# Computed effective hole mass and band gap for crystals that contain sulfur

This table contains effective hole mass and band gap of 8 crystals that contain sulfur, computed at the PBE+D3(BJ) level with SIESTA. Structural relaxation had been carried out separately, with PBEsol, prior to these calculations. The mean atomic mass was obtained from the formula, not from the calculations. With PBE+D3(BJ), band gaps are usually obtained smaller than measured.

| crystal | structure | hole mass (mₑ) | band gap (eV) | mean atomic mass (u) |
|---|---|---|---|---|
| Zn2CdSeS2 | P3m1 | 0.355 | 0.94 | 64.4 |
| MgCu2SnS4 | I-4 | 0.353 | 0.52 | 49.8 |
| Al2GaInS6 | Pm | 0.963 | 1.48 | 43.1 |
| La8Se7SO4 | P1 | 0.777 | 2.11 | 88.0 |
| Al2CdS4 | spinel | 0.686 | 2.62 | 42.1 |
| InAuS3 | C2/c | 0.988 | 0.38 | 81.6 |
| Cd2SeS | P3m1 | 0.317 | 0.97 | 84.0 |
| Ga5CuS8 | P-42m | 1.287 | 1.16 | 47.8 |

At the top of the range in effective hole mass stands Ga5CuS8 with 1.287 mₑ. At the bottom stands Cd2SeS with 0.317 mₑ. Across the table, the mean atomic mass shows no clear dependence on the effective hole mass. Among the listed crystals, 3 contain cadmium. Their mean effective hole mass is 0.453 mₑ, compared with 0.874 mₑ for the rest.